### Formation energy and volume per atom in crystals that contain silver, calculated values

For 9 crystals that contain silver, the table gives the formation energy and volume per atom as calculated with PBE+U using VASP 6.6.1. The mean atomic mass is derived from the formula alone.

```
crystal     structure  formation energy (eV/atom)  volume per atom (Å³)  mean atomic mass (u)
EuAg2Sn3Sb       Pnma                      -0.222                  26.3                 120.8
GdErAg2Bi    P4_2/mnm                      -0.399                  25.3                 149.8
MnAg8O6           R-3                      -0.526                  13.9                  67.6
MnAg5AsO6       P-31c                      -0.976                  13.4                  58.9
MnAg2GeO4          Pc                      -1.412                  14.9                  50.9
MnAgOF3          P2_1                      -1.934                  13.3                  39.3
MnTlAg2F7        Imma                      -2.036                  16.1                  55.3
Na2NiAgF6      P2_1/c                      -2.335                  13.2                  32.7
SrCrAgF6        P-31c                      -3.050                  16.2                  40.2
```

At 26.3 Å³, the volume per atom of EuAg2Sn3Sb is the largest in the table. That of Na2NiAgF6, at 13.2 Å³, is the smallest. In most cases, a crystal with a larger volume per atom also has a higher mean atomic mass.

One exception is SrCrAgF6. It has a larger volume per atom than MnAg8O6, 16.2 Å³ against 13.9 Å³, but a lower mean atomic mass, 40.2 u against 67.6 u. The tendency also fails for MnAg2GeO4 compared with MnAg5AsO6. Although MnAg2GeO4 has a larger volume per atom, 14.9 Å³ against 13.4 Å³, its mean atomic mass is lower: 50.9 u against 58.9 u. Averaged over the 5 crystals that contain manganese, the volume per atom is 14.3 Å³, against 20.2 Å³ for the rest.